For 13 crystals of space group P6_3/mmc, densities were calculated with PBE using VASP. The results are given below. Mean atomic masses are obtained from the formulas, not from the calculations.

| crystal | density (g/cm³) | mean atomic mass (u) |
|---|---|---|
| Ta2Sn3 | 9.82 | 143.6 |
| Cd3Mo | 9.27 | 108.3 |
| In3As | 6.72 | 104.8 |
| Ca3TlRh | 4.69 | 85.5 |
| Sc3W | 6.39 | 79.7 |
| VRhBr2 | 7.40 | 78.4 |
| NaHfO | 6.32 | 72.5 |
| ZnMoP | 7.50 | 64.1 |
| Ti3Se | 5.78 | 55.6 |
| CdP3 | 3.02 | 51.3 |
| CaInH3 | 3.72 | 31.6 |
| P3C | 1.68 | 26.2 |
| Si2C | 3.46 | 22.7 |

Density ranges from 1.68 g/cm³ for P3C to 9.82 g/cm³ for Ta2Sn3. Crystals with a higher density mostly have a higher mean atomic mass as well. ZnMoP and Ca3TlRh deviate from this tendency. ZnMoP has the higher density of the two (7.50 g/cm³ against 4.69 g/cm³), yet its mean atomic mass is lower than that of Ca3TlRh (64.1 u against 85.5 u). Ca3TlRh is less dense than ZnMoP although its atoms are heavier. The reason is the larger volume per atom of Ca3TlRh: 30.3 Å³ against 14.2 Å³. Since density is mean atomic mass divided by volume per atom, the larger volume more than offsets the higher mass. Of the crystals in the table, 3 contain phosphorus. Their mean density is 4.07 g/cm³, compared with 6.36 g/cm³ for the others.